Table of maximum atomic spin moment and gap between filled and empty levels for point defects in crystals that contain oxygen

For each of 14 point defects in crystals that contain oxygen, the table shows the maximum atomic spin moment and gap between filled and empty levels. These figures were computed with HSE06, using the unnamed plane-wave code. The structures come from an earlier relaxation with PBEsol.

| crystal | crystal structure | defect | max. spin moment of an atom (μB) | gap between filled and empty levels (eV) |
|---|---|---|---|---|
| Lu2O3 | Ia-3 | Lu vacancy (site 2 of 2), cell of 39 atoms | 0.36 | 0.12 |
| HfSiO4 | I4_1/amd | 25% Re | 1.41 | 2.25 |
| WMoO6 | P4mm | Nb-doped, cell of 32 atoms | 0.10 | 0.00 |
| MgZnO2 | R-3m | 25% Au, −1.5% biaxial strain in the (0001) plane | 0.52 | 1.74 |
| SrTiO3 | I4/mcm | Na-doped, cell of 40 atoms | 0.06 | 0.00 |
| BaSrTi2O6 | Pmm2 | Fe-doped, cell of 40 atoms | 1.76 | 2.40 |
| KNaTa2O6 | P4/mmm | N-doped, cell of 40 atoms | 0.61 | 1.99 |
| ZrO2 | P2_1/c | Ag-doped, cell of 24 atoms | 0.32 | 1.66 |
| SnO2 | P4_2/mnm | Sn vacancy, cell of 23 atoms | 0.61 | 0.00 |
| Eu3Sb5O12 | I-43m | O interstitial, cell of 41 atoms | 5.89 | 1.85 |
| NiO | R-3m | Ca-doped, cell of 28 atoms | 1.70 | 4.51 |
| AlPO4 | I-4 | P vacancy, −1.5% biaxial strain in the (001) plane, cell of 47 atoms | 1.05 | 2.96 |
| K4IrO4 | I4/m | Ir interstitial, cell of 37 atoms | 1.23 | 0.87 |
| MgCoGeO4 | Imma | O vacancy (next to 1 Co, 1 Ge and 2 Mg), cell of 27 atoms | 2.50 | 2.30 |

Where the maximum atomic spin moment is larger, the gap between filled and empty levels is mostly larger too. Not every crystal fits. The O interstitial in Eu3Sb5O12 has the larger maximum atomic spin moment (5.89 μB, against 1.05 μB for the P vacancy in AlPO4) but the smaller gap between filled and empty levels (1.85 eV, against 2.96 eV). The O interstitial in Eu3Sb5O12 has the largest maximum atomic spin moment in the table, 5.89 μB. The smallest maximum atomic spin moment belongs to Na-doped SrTiO3, at 0.06 μB.